This table holds the calculated minimum direct gap and mean nearest-neighbour distance of 11 single layers. The calculations were done in CP2K at the LDA level.

```
crystal    minimum direct gap (eV)  mean nearest-neighbour distance (Å)
SnF4                         4.260                               1.9276
Tl2O                         0.627                               2.5015
SbBrO                        2.720                               2.5329
GaTlSe2                      0.709                               2.5559
Sn2SeS                       1.005                               2.6046
GeSn3Se8                     0.546                               2.6096
InBr3                        3.035                               2.6691
ScSbTe2S                     1.156                               2.7701
Bi4Se5S                      1.226                               2.8555
InGeBiTe4                    0.650                               2.9357
Bi5SbTe9                     1.171                               3.0452
```

In this table, the mean nearest-neighbour distance and the minimum direct gap show no clear relation. The largest minimum direct gap in the table belongs to SnF4, with 4.260 eV, and the smallest to GeSn3Se8, with 0.546 eV. Averaged over the 4 crystals that contain selenium, the minimum direct gap is 0.871 eV. For the remaining crystals the mean is 1.946 eV. The mean nearest-neighbour distance is almost equal for SbBrO (2.5329 Å) and GaTlSe2 (2.5559 Å). Their minimum direct gap differs clearly, with 2.720 eV against 0.709 eV.